Below are the mean nearest-neighbour distance, electron affinity and minimum direct gap of 8 films that contain chlorine. These were computed, not measured. We used PBE+D3(BJ) as run in SIESTA.

```
crystal         crystal structure                    film  mean nearest-neighbour distance (Å)  electron affinity (eV)  minimum direct gap (eV)
KNa2Cl3(110)                    –  8 Å, Na at the surface                                3.064                   2.339                    3.507
K3BrCl2(001)                 Immm                   6.9 Å                                3.174                   0.777                    4.213
RbLaCl4(11-20)               R-3m                   5.1 Å                                2.851                   2.463                    4.277
Rb2KCl3(110)                    –  8 Å, Rb at the surface                                3.309                   0.323                    4.692
CsGeBr2Cl(010)                 Cm                   4.0 Å                                2.732                   2.636                    3.095
KCl(110)                        –   8 Å, K at the surface                                3.247                   0.738                    4.542
Ag2BrCl(11-20)               R-3m                   3.9 Å                                2.628                   4.193                    1.895
LiCl(001)               rock salt                   7.6 Å                                2.490                   0.526                    6.515
```

A larger minimum direct gap generally went with a smaller electron affinity. This was a tendency, not a strict rule. Compare RbLaCl4(11-20) with KNa2Cl3(110). The minimum direct gap of RbLaCl4(11-20) was 4.277 eV, that of KNa2Cl3(110) was 3.507 eV. The electron affinity came to 2.463 eV and 2.339 eV. So the electron affinity of RbLaCl4(11-20) was larger, against the tendency. Among the crystals that contain bromine, 3 in all, the minimum direct gap averaged 3.068 eV. The remaining crystals averaged 4.707 eV.